Values of formation energy, density and bulk modulus calculated for crystals of space group Immm

We calculated the formation energy, density and bulk modulus of 8 crystals of space group Immm with SevenNet-l3i5 in SevenNet and list the results below.

| crystal | formation energy (eV/atom) | density (g/cm³) | bulk modulus (GPa) |
|---|---|---|---|
| ZrSi2SnO8 | −2.377 | 5.2 | 228.39 |
| Ti2NbN3 | −1.502 | 6.3 | 303.90 |
| Co2PtSi6 | −0.477 | 6.5 | 151.93 |
| Mg2HgO3 | −1.719 | 7.0 | 144.17 |
| WMo3Si8 | −0.476 | 7.1 | 205.84 |
| NiPt2Si6 | −0.431 | 7.5 | 156.29 |
| Ta2CrN3 | −0.731 | 12.3 | 328.38 |
| Hf3CN2 | −1.574 | 13.3 | 240.45 |

- The density and the bulk modulus show no clear relation in this table.
- Of the crystals listed, 3 contain nitrogen. Their bulk modulus averages 290.91 GPa, that of the others 177.32 GPa.
- At the top of the bulk modulus scale stands Ta2CrN3 with 328.38 GPa, at the bottom Mg2HgO3 with 144.17 GPa.